For 17 crystals that contain tin, the volume per atom, formation energy and Debye temperature below were calculated with PBEsol in GPAW.

```
crystal,structure,volume per atom (Å³),formation energy (eV/atom),elastic Debye temperature (K)
Ge5Sn3,P-43m,27.1,0.04,272.1
Si4GeSnC2,I-4,15.8,0.23,570.1
SnSiO4,F-43m,22.5,-1.98,350.0
Si10GeSn,Pm,21.3,0.04,504.2
KSn2AsBr2,P-6m2,30.0,-0.78,177.5
TiNiSn,half-Heusler,16.8,-0.60,412.6
LiAlPtSn,F-43m,16.1,-0.54,209.7
GeSnO4,P-42_1m,10.8,-1.73,607.0
TiSnO4,I-4m2,12.7,-2.36,439.9
SnS,Pnma,23.3,-0.50,244.2
Ti2GeSnO8,Cmm2,10.6,-2.38,672.3
Si6SnPb,R3m,23.6,0.21,348.4
Si5Sn,P2_1/m,22.1,0.07,469.1
Ge2SnO6,C2,14.7,-1.55,236.4
HfGe2SnO8,Cmm2,10.9,-2.14,585.1
SnO2,Pa-3,11.1,-1.68,562.0
Fe3Sn,Cu3Au type,13.2,0.05,396.9
```

- Crystals with a higher Debye temperature mostly have a smaller volume per atom.
- Si5Sn and Ge2SnO6 go against it. Although the Debye temperature of Si5Sn (469.1 K) is higher than that of Ge2SnO6 (236.4 K), its volume per atom (22.1 Å³) is larger than the 14.7 Å³ of Ge2SnO6.
- The tendency fails for SnSiO4 and LiAlPtSn too. With 350.0 K against 209.7 K, the Debye temperature of SnSiO4 is higher, yet its volume per atom, 22.5 Å³, is larger than the 16.1 Å³ found for LiAlPtSn.
- Ti2GeSnO8 has the highest Debye temperature in the table, 672.3 K. KSn2AsBr2 has the lowest Debye temperature, 177.5 K.